Maximum gap near the Fermi level and distance to the site's neighbours of point defects in crystals that contain tellurium

Here we look at 8 point defects in crystals that contain tellurium. The table shows their maximum gap near the Fermi level and distance to the site's neighbours. We calculated these values with PBEsol, using VASP.

| crystal | crystal structure | defect | max. gap near the Fermi level (eV) | mean distance to neighbours (Å) |
|---|---|---|---|---|
| ZnTe | P6_422 | 8.33% Bi | 0.2 | 2.67 |
| HfTeS | – | Bi-doped, sheet, cell of 36 atoms | 0.2 | 3.04 |
| Ge4SnTe5 | Cm | Sb-doped, cell of 30 atoms | 0.3 | 2.89 |
| Zn4TeSe3 | P3m1 | 8.33% Cl | 0.4 | 2.60 |
| CdTe | wurtzite | 12.5% Al | 0.6 | 2.71 |
| Zn3Te2Se | Cm | 16.7% Ga | 0.7 | 2.69 |
| MgZnTe2 | P3m1 | 16.7% As | 1.0 | 2.59 |
| MoTe2 | – | 7.14% As, sheet | 1.1 | 2.55 |

There is a tendency in the table. Crystals with a larger maximum gap near the Fermi level generally show a smaller distance to the site's neighbours. It holds for most crystals, but not necessarily for all. Here is one exception. The maximum gap near the Fermi level of CdTe with 12.5% Al is 0.6 eV, and that of ZnTe with 8.33% Bi is 0.2 eV. So CdTe with 12.5% Al has the larger maximum gap near the Fermi level. But the distance to the site's neighbours of CdTe with 12.5% Al is larger: 2.71 Å, compared with 2.67 Å for ZnTe with 8.33% Bi.